The density of states near the Fermi level and Fermi velocity of 11 elemental crystals are given in the table. All of them were obtained from calculations with PBEsol in GPAW 26.7.0. For the crystal structures, a relaxation with another method, PBE, was done first.

\begin{tabular}{lrrr}
\hline
crystal & structure & DOS within 0.2 eV of the Fermi level (states/eV per atom) & mean Fermi velocity (×10⁵ m/s) \\
\hline
In & I4/mmm & 0.46 & 14.4 \\
Ag & fcc & 0.28 & 13.9 \\
Ge & I4\_1/amd & 0.41 & 13.2 \\
Si & I4\_1/amd & 0.36 & 12.8 \\
In & I4\_1/amd & 0.57 & 12.4 \\
Sn & I4\_1/amd & 0.50 & 12.4 \\
K & bcc & 0.75 & 8.3 \\
Os & hcp & 0.61 & 7.7 \\
Nb & bcc & 1.55 & 5.5 \\
Nb & fcc & 1.52 & 5.0 \\
Ni & fcc & 1.71 & 2.8 \\
\hline
\end{tabular}

Of the crystals in the table, Ni has the highest density of states near the Fermi level (1.71 states/eV per atom) and Ag the lowest density of states near the Fermi level (0.28 states/eV per atom). There is a tendency for a higher density of states near the Fermi level to go with a lower Fermi velocity. It is a tendency, not a strict rule. Compare In (I4/mmm) with Si: the density of states near the Fermi level is 0.46 states/eV per atom for In (I4/mmm) and 0.36 states/eV per atom for Si, so In (I4/mmm) has the higher density of states near the Fermi level. Even so, its Fermi velocity of 14.4 ×10⁵ m/s is higher than the 12.8 ×10⁵ m/s of Si.